# Band gaps for crystals of space group Imm2

This table holds calculated band gaps for 14 crystals of space group Imm2. The method was PBEsol+D3(BJ), and the program was GPAW. The crystal structures were relaxed beforehand with PBEsol. The column of mean atomic mass needs no calculation. The formula fixes it.

<table>
<tr><th>crystal</th><th>mean atomic mass (u)</th><th>band gap (eV)</th></tr>
<tr><td>AlGaInAs3</td><td>72.7</td><td>0.5</td></tr>
<tr><td>KNO2</td><td>21.3</td><td>2.4</td></tr>
<tr><td>LiNO2</td><td>13.2</td><td>2.0</td></tr>
<tr><td>NaNO2</td><td>17.2</td><td>2.4</td></tr>
<tr><td>Mg5TeSe4</td><td>56.5</td><td>1.8</td></tr>
<tr><td>Al4GaSb5</td><td>78.6</td><td>0.9</td></tr>
<tr><td>Zn2HgSe3</td><td>94.7</td><td>0.3</td></tr>
<tr><td>AlGa2As3</td><td>65.2</td><td>1.0</td></tr>
<tr><td>AlGa2In2As5</td><td>77.1</td><td>0.2</td></tr>
<tr><td>AlGa2N3</td><td>34.7</td><td>2.5</td></tr>
<tr><td>MgCd2Se3</td><td>81.0</td><td>1.1</td></tr>
<tr><td>AlGaInSb3</td><td>96.1</td><td>0.2</td></tr>
<tr><td>Cd5TeSe4</td><td>100.6</td><td>0.3</td></tr>
<tr><td>AgNO2</td><td>38.5</td><td>1.2</td></tr>
</table>

Split the table by whether the crystals contain nitrogen. The 5 that do have a mean band gap of 2.1 eV. The others have 0.7 eV. A higher mean atomic mass usually goes with a smaller band gap in this table. AlGa2N3 goes against this. Its mean atomic mass is higher than that of LiNO2 (34.7 u against 13.2 u). Yet its band gap is larger (2.5 eV against 2.0 eV).

With PBEsol+D3(BJ), calculated band gaps usually come out below the measured ones.